What follows is a table of volume per atom and density for 7 crystals with the hcp structure, computed with GPAW 26.7.0 at the PBE+D4 level.

<table>
<tr><th>crystal</th><th>volume per atom (Å³)</th><th>density (g/cm³)</th></tr>
<tr><td>Ti</td><td>17.1</td><td>4.7</td></tr>
<tr><td>Cd</td><td>21.1</td><td>8.8</td></tr>
<tr><td>Sc</td><td>23.8</td><td>3.1</td></tr>
<tr><td>Lu</td><td>28.5</td><td>10.2</td></tr>
<tr><td>Y</td><td>31.9</td><td>4.6</td></tr>
<tr><td>La</td><td>35.7</td><td>6.5</td></tr>
<tr><td>Sm</td><td>37.1</td><td>6.7</td></tr>
</table>

No clear trend connects the volume per atom with the density here. Density is the mean atomic mass divided by the volume per atom. With the mass in u and the volume in Å³, multiplying the quotient by 1.6605 gives the density in g/cm³. The density ranges from 3.1 g/cm³ for Sc up to 10.2 g/cm³ for Lu.